**Calculated maximum gap near the Fermi level, substitution energy and change in volume per atom for cadmium-doped crystals**

The numbers below are calculated, not measured: maximum gap near the Fermi level, substitution energy and change in volume per atom for 8 cadmium-doped crystals, obtained with PBEsol in VASP.

```
crystal,crystal structure,defect,max. gap near the Fermi level (eV),substitution energy (eV),change in volume (%)
Li2Mg2BiAs,P-4m2,"Cd-doped, cell of 24 atoms",0.4,0.70,0.369
GaAlAs2,R3m,"Cd-doped, cell of 28 atoms",0.9,1.23,1.273
Mg3TeSeS,P3m1,"Cd-doped, cell of 24 atoms",1.2,1.37,0.630
Mg4ZnO5,Immm,"Cd-doped, cell of 50 atoms",3.0,1.37,1.657
KNbO3,R3m,"Cd-doped, cell of 35 atoms",1.8,3.25,-1.376
AlGa2N3,Immm,"Cd-doped, cell of 30 atoms",1.3,3.35,2.878
NaInF4,R-3m,"Cd-doped, cell of 24 atoms",3.9,3.93,0.083
SrCO3,R-3c,"Cd-doped, cell of 40 atoms",4.1,4.78,-3.034
```

Looking down the columns, crystals with a larger maximum gap near the Fermi level usually also show a higher substitution energy. Cd-doped Mg4ZnO5 and Cd-doped AlGa2N3 go against the trend. The maximum gap near the Fermi level is larger for Cd-doped Mg4ZnO5 (3.0 eV versus 1.3 eV), but the substitution energy of Cd-doped Mg4ZnO5 (1.37 eV) is lower than that of Cd-doped AlGa2N3 (3.35 eV). Among the 3 crystals that contain magnesium, the mean substitution energy is 1.15 eV. The remaining crystals give 3.31 eV. The substitution energy ranges from 0.70 eV for Cd-doped Li2Mg2BiAs up to 4.78 eV for Cd-doped SrCO3. These are neutral defects, with energies given for exchange of atoms with the pure elements.